## Films that contain iridium: mean nearest-neighbour distance and surface energy

None of the numbers in this table were measured. They are the mean nearest-neighbour distance and surface energy of 15 films that contain iridium, computed with r2SCAN in VASP.

```
crystal        crystal structure    film  mean nearest-neighbour distance (Å)  surface energy (J/m²)
IrW(100)                    Pmma   8.9 Å                               2.6318                    2.8
CuIr(11-20)                 R-3m   4.0 Å                               2.5109                    2.5
NiIrSiGe(110)               Pmm2   4.5 Å                               2.3804                    1.1
LiGa2Ir(110)             Heusler   4.3 Å                               2.5338                    1.1
PdIrGe2(010)              Pmc2_1   6.2 Å                               2.4486                    1.6
IrAs2(010)                P2_1/c   6.1 Å                               2.4105                    1.4
PdIrGe(100)               P4/nmm   5.8 Å                               2.4533                    1.6
Ir3W(0001)              P6_3/mmc   8.8 Å                               2.6353                    2.8
Ba2IrO4(001)              I4/mmm   6.6 Å                               2.2471                    0.5
Al2CuIr(110)                Cmme   8.6 Å                               2.5051                    1.8
Zr2Ir(101)                I4/mcm  10.6 Å                               2.6911                    1.9
IrWO4(010)                  Cmmm   6.7 Å                               1.9648                    1.2
NiIrSi2(100)              Pmn2_1   5.2 Å                               2.2885                    2.1
IrMo(001)                   Pmma   9.6 Å                               2.6910                    2.6
Ta2NbIr(110)             Heusler   9.0 Å                               2.7069                    2.7
```

Of all the crystals in the table, Ta2NbIr(110) has the largest mean nearest-neighbour distance, at 2.7069 Å, and IrWO4(010) has the smallest, at 1.9648 Å. Crystals with a larger mean nearest-neighbour distance tend to have a higher surface energy as well. The tendency does not hold everywhere. Compared with NiIrSi2(100), LiGa2Ir(110) has a larger mean nearest-neighbour distance (2.5338 Å against 2.2885 Å) but a lower surface energy (1.1 J/m² against 2.1 J/m²).